The mean nearest-neighbour distance, density and formation energy of 10 crystals of four elements are given in the table below. None of these values is measured: each was calculated with PET-MAD-S 1.6 in UPET.

\begin{tabular}{lrrr}
\hline
crystal & mean nearest-neighbour distance (Å) & density (g/cm³) & formation energy (eV/atom) \\
\hline
Al2InAsP2 (P3m1) & 2.425 & 3.677 & -0.5564 \\
Be2InCuS4 (I-42m) & 2.203 & 3.842 & -0.9221 \\
AlB2Sb3P6 (P31m) & 2.214 & 4.083 & 0.0429 \\
Li3LaSbP (P3m1) & 2.717 & 4.238 & -1.0542 \\
SiSn3Se7S (P1) & 2.401 & 4.479 & -0.4300 \\
Al3Ga3As5N (Pm) & 2.273 & 4.618 & -0.4965 \\
Nb4Al2CN (P-3m1) & 2.347 & 6.562 & -0.7025 \\
ScAlBiN3 (P3m1) & 2.211 & 7.472 & -0.7487 \\
W2MoSi5Ge (C2) & 2.557 & 9.228 & -0.2235 \\
Ta3VWC5 (Imm2) & 2.168 & 13.161 & -0.5145 \\
\hline
\end{tabular}

The density is highest for Ta3VWC5, at 13.161 g/cm³, and lowest for Al2InAsP2, at 3.677 g/cm³. I could not find a clear connection between the mean nearest-neighbour distance and the density in these results. The mean density is 3.999 g/cm³ for the 3 crystals that contain phosphorus and 7.052 g/cm³ for all the others.

This type of calculation does not establish that every crystal listed can be made. Some of them exist only on paper.